### Table of band gap and mean nearest-neighbour distance for sheets that contain tin

The following 10 sheets that contain tin were calculated with PBEsol in CP2K 2026.2, and the table gives their band gap and mean nearest-neighbour distance.

| crystal | band gap (eV) | mean nearest-neighbour distance (Å) |
|---|---|---|
| TiSn2Se3S3 | 0.000 | 2.54 |
| Zr3SnS8 | 0.000 | 2.56 |
| ZnSnI2Br4 | 1.368 | 2.67 |
| ZrSnSe2S2 | 0.000 | 2.58 |
| Sn4Se3S5 | 0.891 | 2.64 |
| Sn2SeS3 | 1.007 | 2.63 |
| CuSnO2 | 0.000 | 2.02 |
| NbSnSe4 | 0.000 | 2.61 |
| ZnSnBr6 | 1.856 | 2.61 |
| ZnSnI6 | 0.764 | 2.83 |

At the upper end of the mean nearest-neighbour distance range is ZnSnI6 with 2.83 Å. At the lower end is CuSnO2 with 2.02 Å. The band gap and the mean nearest-neighbour distance broadly rise together: a larger band gap usually comes with a larger mean nearest-neighbour distance. ZnSnBr6 and ZnSnI6 do not follow this tendency. ZnSnBr6 has the larger band gap (1.856 eV against 0.764 eV), but its mean nearest-neighbour distance (2.61 Å) is smaller than that of ZnSnI6 (2.83 Å).